Point defects in crystals that contain magnesium and their maximum gap near the Fermi level, change in volume per atom and distance to the site's neighbours

The table below lists 11 point defects in crystals that contain magnesium with their maximum gap near the Fermi level, change in volume per atom and distance to the site's neighbours. All values were calculated with r2SCAN in the unnamed code.

```
crystal     crystal structure                      defect  max. gap near the Fermi level (eV)  change in volume (%)  mean distance to neighbours (Å)
MgZnSe2                  P3m1                    5.56% Ga                                2.13                   0.2                           2.5392
Mg2SiGeO6                  R3  In-doped, cell of 40 atoms                                4.72                   4.3                           2.1039
Mg5ZnSe6               P4/mmm  Ga-doped, cell of 48 atoms                                0.28                   0.4                           2.7475
Mg2TiGeO6                  R3  Si-doped, cell of 40 atoms                                3.78                  −1.2                           1.8193
MgCdSe2                  P3m1  Sb-doped, cell of 36 atoms                                1.19                   1.2                           2.7683
MgS                    P6_3mc  Al-doped, cell of 48 atoms                                3.76                  −0.6                           2.3060
La2MgGeO6                 R-3  Sb-doped, cell of 70 atoms                                3.85                   2.1                           2.0729
MgSe                 wurtzite                     2.78% S                                3.36                  −0.4                           2.4795
MgRh2O4                spinel  In-doped, cell of 56 atoms                                0.74                   1.3                           2.1079
MgScGaSnN4                 Pm   S-doped, cell of 32 atoms                                1.64                   4.4                           2.4411
CaMgZn4As4               P2/m  Na-doped, cell of 40 atoms                                0.62                  −0.4                           2.9755
```

On the whole, a larger maximum gap near the Fermi level goes with a smaller distance to the site's neighbours in this table. Expect some exceptions. The tendency does not hold for MgZnSe2 with 5.56% Ga and In-doped MgRh2O4. The maximum gap near the Fermi level of MgZnSe2 with 5.56% Ga is 2.13 eV and that of In-doped MgRh2O4 is 0.74 eV, but the distance to the site's neighbours of MgZnSe2 with 5.56% Ga (2.5392 Å) is larger than that of In-doped MgRh2O4 (2.1079 Å).